### Calculated effective electron mass, Debye temperature and elastic constant C11 for crystals of two elements

Using LDA in Quantum ESPRESSO, we calculated the effective electron mass, Debye temperature and elastic constant C11 of 9 crystals of two elements, which the table below summarizes.

\begin{tabular}{lrrrr}
\hline
crystal & structure & electron mass (mₑ) & elastic Debye temperature (K) & C11 (GPa) \\
\hline
AgBr & rock salt & 0.17 & 158.85 & 97.70 \\
BaF2 & fluorite & 0.47 & 287.37 & 105.11 \\
AlAs & zinc blende & 0.31 & 387.97 & 112.72 \\
GaN & wurtzite & 0.19 & 630.92 & 362.99 \\
InP & wurtzite & 0.05 & 298.10 & 119.91 \\
LiI & rock salt & 0.57 & 220.64 & 49.32 \\
InP & zinc blende & 0.04 & 299.89 & 101.73 \\
BaO & rock salt & 0.48 & 310.40 & 155.90 \\
CaS & rock salt & 0.38 & 478.90 & 156.12 \\
\hline
\end{tabular}

Where the elastic constant C11 is higher, the Debye temperature is usually higher too. Compared with LiI, AgBr has a higher elastic constant C11 (97.70 GPa against 49.32 GPa) but a lower Debye temperature (158.85 K against 220.64 K), contrary to the trend. GaN has the highest elastic constant C11 in the table, and LiI has the lowest elastic constant C11.